For 10 crystals of space group Cm, I calculated the longitudinal speed of sound, bulk modulus and transverse speed of sound with PET-MAD-S 1.6 in UPET, and the results are in the table below. Only the mean atomic mass is not a result of the calculations, since it follows from the formula.

```
crystal	longitudinal speed of sound (km/s)	bulk modulus (GPa)	mean atomic mass (u)	transverse speed of sound (km/s)
TaNbW2S5O3	5.9	166	70.8	3.1
Zn3CdHgPbSe6	3.2	43	99.2	1.7
Mg2Zn2H5F3	5.7	73	20.1	2.8
Mg2Cd3Te4S	3.5	40	92.8	1.7
Sn2Pb4TeSe2S3	2.9	35	120.7	1.6
Zn2CdHgS4	4.2	63	71.5	2.0
ScGa2N3	7.2	166	37.7	3.8
TaNbSbAs	5.0	145	117.6	2.8
GaIn4BAs3P3	4.8	69	71.5	2.7
CaMg2CdS4	5.1	53	41.2	2.3
```

Broadly speaking, a crystal with a higher bulk modulus also has a higher transverse speed of sound, but the pattern is not strict. Zn2CdHgS4 and CaMg2CdS4 go the other way. The bulk modulus is 63 GPa for Zn2CdHgS4 and 53 GPa for CaMg2CdS4, so higher for Zn2CdHgS4, but the transverse speed of sound of Zn2CdHgS4 is lower, 2.0 km/s against 2.3 km/s. Averaged over the 4 crystals that contain cadmium, the transverse speed of sound comes to 1.9 km/s. For the rest it is 2.8 km/s.